The table below lists the mean nearest-neighbour distance and longitudinal speed of sound of 8 crystals that contain sodium, as calculated with PET-OMat-S in UPET. The calculations do not establish that every crystal listed can be made. Some of them are purely hypothetical.

\begin{tabular}{lrr}
\hline
crystal & mean nearest-neighbour distance (Å) & longitudinal speed of sound (km/s) \\
\hline
NaH (rock salt) & 2.415 & 5.961 \\
NaNbO3 (R-3) & 2.015 & 5.537 \\
Na5Br2Cl3 (Immm) & 2.873 & 3.920 \\
Na2HfCoO4 (C2/m) & 2.181 & 5.445 \\
Na3LiBrCl3 (R3m) & 2.549 & 3.496 \\
NaLiTaNbS6 (R3) & 2.425 & 3.855 \\
Na4SrSe2I2 (P4/mmm) & 2.960 & 2.866 \\
NaPt2 (cubic Laves) & 2.834 & 3.923 \\
\hline
\end{tabular}

- An inverse relation between longitudinal speed of sound and mean nearest-neighbour distance is observed: a higher longitudinal speed of sound mostly goes with a smaller mean nearest-neighbour distance.
- Compare Na5Br2Cl3 and Na3LiBrCl3: the longitudinal speed of sound is higher for Na5Br2Cl3 (3.920 km/s against 3.496 km/s), whereas the mean nearest-neighbour distance of Na5Br2Cl3 is larger (2.873 Å against 2.549 Å). This does not follow the tendency.
- NaPt2 and NaLiTaNbS6 likewise depart from the tendency. The longitudinal speed of sound of NaPt2 is higher (3.923 km/s versus 3.855 km/s), but its mean nearest-neighbour distance of 2.834 Å is larger than the 2.425 Å obtained for NaLiTaNbS6.
- Of the crystals listed, Na4SrSe2I2 has the largest mean nearest-neighbour distance, 2.960 Å, and NaNbO3 has the smallest mean nearest-neighbour distance, 2.015 Å.